## Table of computed gap between filled and empty levels and maximum atomic spin moment for point defects in crystals that contain oxygen

This table gives calculated values of the gap between filled and empty levels and maximum atomic spin moment for 13 point defects in crystals that contain oxygen. The calculations used BLYP and were carried out in SIESTA. The crystal structures used in these calculations had previously been relaxed with PBE.

| crystal | crystal structure | defect | gap between filled and empty levels (eV) | max. spin moment of an atom (μB) |
|---|---|---|---|---|
| Ba2MgWO6 | Fm-3m | Ba vacancy, cell of 29 atoms | 0.00 | 0.23 |
| TaInSi2O8 | I-4m2 | Si vacancy (site 2 of 2), cell of 35 atoms | 0.00 | 0.77 |
| SrFe2P4O14 | P-1 | Ti-doped, cell of 42 atoms | 0.00 | 3.98 |
| TiSiO4 | Pmn2_1 | 12.5% As | 0.00 | 0.40 |
| LiMg6GaO8 | P4/mmm | Au-doped, cell of 32 atoms | 0.00 | 0.46 |
| Li2TaNbO6 | R3 | Nb vacancy, cell of 39 atoms | 0.00 | 0.95 |
| Y2TaNbO8 | C2 | Hf-doped, cell of 24 atoms | 0.06 | 0.68 |
| TiO2 | C2/m | 12.5% N | 0.15 | 0.79 |
| MgHfAl2O6 | Imm2 | Bi-doped, cell of 40 atoms | 0.20 | 0.39 |
| Ba2MnO3 | C2/c | Ga-doped, cell of 24 atoms | 0.25 | 4.17 |
| Sc2AlInO6 | R3 | Sc vacancy (site 2 of 2), cell of 39 atoms | 0.27 | 0.53 |
| Na2ZnGeO4 | C2/m | Cu-doped, cell of 32 atoms | 0.59 | 0.55 |
| Al2O3 | C2/m | H interstitial, cell of 31 atoms | 1.27 | 0.51 |

In the present set, the gap between filled and empty levels offers no clear indication of the maximum atomic spin moment.